For 8 films that contain oxygen, the table reports the electron affinity, band gap and maximum atomic spin moment as calculated with r2SCAN in VASP 6.6.1. The geometries rest on a prior relaxation with PBE, a different method from the one used for the values.

```
crystal         crystal structure    film  electron affinity (eV)  band gap (eV)  max. spin moment of an atom (μB)
NbVO4(100)                  I-4m2   7.8 Å                   4.738            0.2                              1.83
VO2(001)                   rutile   4.3 Å                   5.131            0.2                              0.92
GdO(110)              zinc blende   7.6 Å                   2.726            0.4                              6.83
CaMnO3(100)                  Pnma  10.7 Å                   5.495            0.6                              2.83
Li2CuO2(010)                 Immm   7.4 Å                   3.121            0.7                              0.61
BaFe2P2O8(100)                P-1   4.0 Å                   3.533            1.2                              3.57
YCrO3(100)                   Pnma   8.4 Å                   3.445            1.3                              2.83
V2Mn2O7(110)                 C2/m   5.1 Å                   4.901            1.6                              4.44
```

CaMnO3(100) shows the largest electron affinity in the table, at 5.495 eV, while GdO(110) shows the smallest electron affinity, at 2.726 eV. Knowing the electron affinity of a crystal here says little about its maximum atomic spin moment.